Computed values of distance to the site's neighbours and change in volume per atom for point defects in crystals that contain tellurium

Using r2SCAN+rVV10 in the unnamed plane-wave code, the distance to the site's neighbours and change in volume per atom were calculated for 19 point defects in crystals that contain tellurium, and these values make up the table below.

```
crystal      crystal structure                      defect  mean distance to neighbours (Å)  change in volume (%)
GeBi2Te4                  R-3m  In-doped, cell of 28 atoms                             3.04                  -1.1
Ti2Te2C                 I4/mmm   P-doped, cell of 25 atoms                             2.46                  -1.2
Sb2Te3                    R-3m  Sc-doped, cell of 35 atoms                             2.96                  -0.2
Pb2Bi2Te5                P-3m1                      25% Ga                             2.79                  -3.2
WMoTe2Se2                 P3m1  Bi-doped, cell of 48 atoms                             2.85                   1.0
HgTe               zinc blende  Se-doped, cell of 32 atoms                             2.95                  -1.0
WTe2                  P6_3/mmc  Sc-doped, cell of 24 atoms                             2.83                   2.1
Ga3InTeSe3                P3m1  Al-doped, cell of 32 atoms                             2.47                   0.1
SnSb2Te2Se2                R3m                    12.5% Pb                             2.96                  -0.2
GaInCu2Te4                 I-4  Pb-doped, cell of 32 atoms                             2.97                   2.5
Mo4Te5S3                    Cm                    16.7% As                             2.54                  -0.6
SnPbTeSe                   R3m  In-doped, cell of 28 atoms                             3.10                  -2.2
ZrPtTeS3                  P3m1                     3.7% As                             2.50                  -0.1
SnBiSbTe4                 C2/m  In-doped, cell of 42 atoms                             3.12                  -0.7
SnSb2Te4                  R-3m  Se-doped, cell of 28 atoms                             2.82                  -1.0
Ta2MoTe2Se4               P3m1  Sb-doped, cell of 36 atoms                             2.77                  -0.3
W3MoTe8                  P-6m2                    4.17% As                             2.52                  -1.4
CuAgHgSnTe4                I-4  Mg-doped, cell of 40 atoms                             2.78                   1.9
As2Te3                    R-3m  Pb-doped, cell of 35 atoms                             2.91                   0.1
```

Of all the crystals in the table, In-doped SnBiSbTe4 has the largest distance to the site's neighbours at 3.12 Å, while P-doped Ti2Te2C has the smallest distance to the site's neighbours at 2.46 Å. There is no clear link between the change in volume per atom and the distance to the site's neighbours in the data collected here. The 3 crystals that contain bismuth have a mean distance to the site's neighbours of 2.98 Å, compared with 2.77 Å for the rest.